# Results for point defects in crystals that contain tellurium: density of states near the Fermi level, distance to the site's neighbours and change in volume per atom

We calculate the density of states near the Fermi level, distance to the site's neighbours and change in volume per atom of 12 point defects in crystals that contain tellurium with PBE+D3(BJ), using VASP, and collect the values in the table below.

| crystal | crystal structure | defect | DOS within 0.4 eV of the Fermi level (states/eV per atom) | mean distance to neighbours (Å) | change in volume (%) |
|---|---|---|---|---|---|
| HfPtTeSe3 | P3m1 | 16.7% P, −1% biaxial strain in the (0001) plane | 0.3 | 2.40 | −1.350 |
| ZrSnTe4 | P-3m1 | 6.25% Bi | 0.5 | 3.08 | −0.701 |
| ZrTe2 | CdI2 type | 25% Ta, +1.5% biaxial strain in the (0001) plane | 0.4 | 2.83 | −0.630 |
| PtTe2 | CdI2 type | 5.56% Sb | 0.4 | 2.70 | −0.578 |
| Hf2TeSe3 | P3m1 | Cl-doped, cell of 24 atoms | 0.5 | 2.71 | −0.480 |
| IrTe2 | CdI2 type | Sb-doped, cell of 27 atoms | 0.6 | 2.67 | −0.204 |
| ZrHfTe3Se | P3m1 | Br-doped, cell of 36 atoms | 0.3 | 2.79 | −0.017 |
| Pt2TeSe2S | P3m1 | As-doped, cell of 24 atoms | 0.3 | 2.54 | 0.644 |
| HfTeS | P-6m2 | Cl-doped, cell of 24 atoms | 0.6 | 2.75 | 0.884 |
| ReMoTeS3 | P3m1 | 8.33% Cl | 0.4 | 2.54 | 1.350 |
| MoTeSe | Pm | 12.5% Sb | 0.4 | 2.93 | 2.734 |
| MoTe2 | P2_1/m | 25% In | 0.5 | 3.01 | 4.011 |

HfPtTeSe3 with 16.7% P marks the lower end of the change in volume per atom values with −1.350 %, and MoTe2 with 25% In the upper end with 4.011 %. The change in volume per atom does not follow the distance to the site's neighbours in any clear way here.